Formation energy, shear modulus and bulk modulus of crystals of two elements from calculation

Collected here are the formation energy, shear modulus and bulk modulus of 8 crystals of two elements. None of the values is taken from experiment, since each was obtained in a MACE-MPA-0 calculation with MACE 0.3.16.

| crystal | structure | formation energy (eV/atom) | shear modulus (GPa) | bulk modulus (GPa) |
|---|---|---|---|---|
| TaW | Cmmm | -0.071 | 95 | 297 |
| Al2Ir | P-62m | -0.778 | 82 | 183 |
| NbMo | CsCl type | -0.122 | 71 | 254 |
| CoCu | P-6m2 | 0.062 | 64 | 152 |
| Y2O3 | Ia-3 | -3.713 | 63 | 137 |
| AlCo3 | Cu3Au type | -0.180 | 52 | 163 |
| Mg2Hf | cubic Laves | 0.216 | 38 | 74 |
| NaCd3 | Fm-3m | -0.087 | 9 | 28 |

In the present set, the formation energy varies without any clear dependence on the bulk modulus. Of all the crystals listed, Mg2Hf shows the highest formation energy (0.216 eV/atom) and Y2O3 the lowest (-3.713 eV/atom).